**Electron affinity, ionisation energy and minimum direct gap of films with (11-20) faces that contain sulfur**

Below are the electron affinity, ionisation energy and minimum direct gap of 9 films with (11-20) faces that contain sulfur. The values are results of HSE06 calculations carried out with VASP. Structural relaxation had been carried out beforehand with PBE.

| crystal | crystal structure | film | electron affinity (eV) | ionisation energy (eV) | minimum direct gap (eV) |
|---|---|---|---|---|---|
| Ba2ScTaS6(11-20) | R-3 | 14.1 Å | 4.7 | 6.44 | 1.7 |
| SnPbSeS(11-20) | R3m | 4.3 Å | 3.2 | 5.13 | 2.1 |
| Pb3SeS2(11-20) | P-3m1 | 8.6 Å | 3.1 | 5.10 | 2.0 |
| LaCuSO(11-20) | P-6m2 | 4.0 Å | 1.5 | 4.73 | 3.2 |
| Mg5Se2S3(11-20) | R3m | 6.2 Å | 2.9 | 6.70 | 3.8 |
| Pb3TeSeS(11-20) | P3m1 | 8.9 Å | 3.4 | 5.18 | 1.8 |
| Li4SeS(11-20) | R-3m | 6.2 Å | 2.0 | 5.91 | 3.9 |
| CdHg2Te2S(11-20) | P3m1 | 9.1 Å | 4.2 | 5.72 | 1.6 |
| ZnAlInS4(11-20) | R3m | 7.9 Å | 4.0 | 6.46 | 2.5 |

A larger electron affinity usually goes together with a smaller minimum direct gap in this table. One exception is ZnAlInS4(11-20). Its electron affinity is larger than that of Pb3SeS2(11-20) (4.0 eV against 3.1 eV), but its minimum direct gap, 2.5 eV, is larger than that of Pb3SeS2(11-20), 2.0 eV. The minimum direct gap is largest for Li4SeS(11-20) (3.9 eV) and smallest for CdHg2Te2S(11-20) (1.6 eV). For the 3 crystals that contain lead, the mean minimum direct gap is 2.0 eV. The rest have a mean of 2.8 eV.